**Films with (110) faces and their calculated electron affinity, band gap, ionisation energy and surface energy**

We used SIESTA with PBE+D3 to calculate the electron affinity, band gap, ionisation energy and surface energy of 6 films with (110) faces, and the table summarizes what came out.

| crystal | crystal structure | film | electron affinity (eV) | band gap (eV) | ionisation energy (eV) | surface energy (J/m²) |
|---|---|---|---|---|---|---|
| CdO(110) | zinc blende | 7.3 Å | 4.8 | 0.758 | 5.59 | 1.1 |
| CdS(110) | zinc blende | 12.4 Å | 4.2 | 1.683 | 5.90 | 0.6 |
| InSb(110) | zinc blende | 11.7 Å | 3.8 | 0.606 | 4.39 | 0.5 |
| AlN(110) | zinc blende | 6.2 Å | 3.3 | 2.526 | 5.80 | 2.7 |
| ZnSe(110) | zinc blende | 4.0 Å | 3.2 | 2.654 | 5.90 | 0.5 |
| H4BrN(110) | P-43m | 14.0 Å | 1.5 | 4.004 | 5.49 | 0.3 |

At one end of the range sits H4BrN(110), whose band gap is 4.004 eV, and at the other end sits InSb(110), with 0.606 eV. The band gap and the electron affinity broadly move in opposite directions: a larger band gap usually comes with a smaller electron affinity. A counterexample is CdO(110), whose band gap (0.758 eV) is larger than that of InSb(110) (0.606 eV) but whose electron affinity (4.8 eV) is larger than the value for InSb(110) (3.8 eV).